Using LDA in the unnamed code, we calculated the degree of spin polarisation near the Fermi level, maximum atomic spin moment and density of states near the Fermi level of 9 crystals that contain cobalt, and the results are listed below. The geometries come from an earlier relaxation with PBEsol.

| crystal | degree of spin polarisation (%) | max. spin moment of an atom (μB) | DOS within 0.2 eV of the Fermi level (states/eV per atom) |
|---|---|---|---|
| Fe2Co3Ag3 (P4mm) | 55.82 | 2.79 | 0.789 |
| MnCoNi6 (R-3m) | 27.40 | 2.85 | 1.464 |
| Fe2Co3Ni3 (P4mm) | 46.60 | 2.61 | 0.867 |
| Fe3CoNi3 (Imm2) | 42.91 | 2.46 | 1.172 |
| Fe2Co3Au3 (P4mm) | 58.84 | 2.83 | 0.801 |
| Co3Rh2Ir (Cm) | 11.01 | 1.53 | 1.409 |
| Fe2Co3Cu3 (P4mm) | 51.19 | 2.55 | 0.842 |
| Fe3CoPd3 (I4mm) | 52.75 | 2.76 | 0.858 |
| TaCo2 (cubic Laves) | 10.14 | 0.22 | 1.461 |

There is a general tendency for the density of states near the Fermi level to be lower in crystals whose degree of spin polarisation near the Fermi level is higher. Exceptions exist. Take MnCoNi6: its degree of spin polarisation near the Fermi level, 27.40 %, is higher than that of Co3Rh2Ir, 11.01 %. Yet its density of states near the Fermi level, 1.464 states/eV per atom, is higher than that of Co3Rh2Ir, 1.409 states/eV per atom. Moving one element down its group gives the series Fe2Co3Cu3 51.19 %, Fe2Co3Ag3 55.82 %, Fe2Co3Au3 58.84 %. The degree of spin polarisation near the Fermi level increases at each step. On average, the degree of spin polarisation near the Fermi level is 51.35 % for the 6 crystals that contain iron, and 16.18 % for the others. Of all entries, Fe2Co3Au3 has the highest degree of spin polarisation near the Fermi level at 58.84 %, and TaCo2 has the lowest degree of spin polarisation near the Fermi level at 10.14 %.